Below are mean nearest-neighbour distance, density of states near the Fermi level and work function of 9 films that contain nitrogen. They come from PBE calculations run in SIESTA 5.4.2.

| crystal | crystal structure | film | mean nearest-neighbour distance (Å) | DOS within 0.2 eV of the Fermi level (states/eV per atom) | work function (eV) |
|---|---|---|---|---|---|
| Sr2N(11-20) | R-3m | 9.6 Å | 2.442 | 0.301 | 0.8 |
| HfTiN(100) | Cmmm | 10.4 Å | 2.133 | 0.701 | 2.9 |
| Zr3N2(0001) | R-3c | 10.4 Å | 2.186 | 0.757 | 4.0 |
| Ga3Sb2N(110) | – | 13 Å, N at the surface | 2.376 | 0.369 | 4.6 |
| TaVN2(100) | Imm2 | 5.7 Å | 2.036 | 0.812 | 3.8 |
| HfTiN2(010) | Pmmn | 8.8 Å | 2.126 | 0.444 | 2.2 |
| MoN(11-20) | WC type | 10.1 Å | 2.141 | 0.561 | 4.0 |
| HfN(001) | rock salt | 4.5 Å | 2.262 | 0.364 | 2.0 |
| HfTi3N4(010) | C2/m | 4.6 Å | 2.061 | 0.587 | 2.9 |

On the whole, the mean nearest-neighbour distance drops as the density of states near the Fermi level rises. Zr3N2(0001) and HfTiN2(010) go against the tendency. The density of states near the Fermi level is higher for Zr3N2(0001), at 0.757 states/eV per atom against 0.444 states/eV per atom. Its mean nearest-neighbour distance is still larger, at 2.186 Å against 2.126 Å.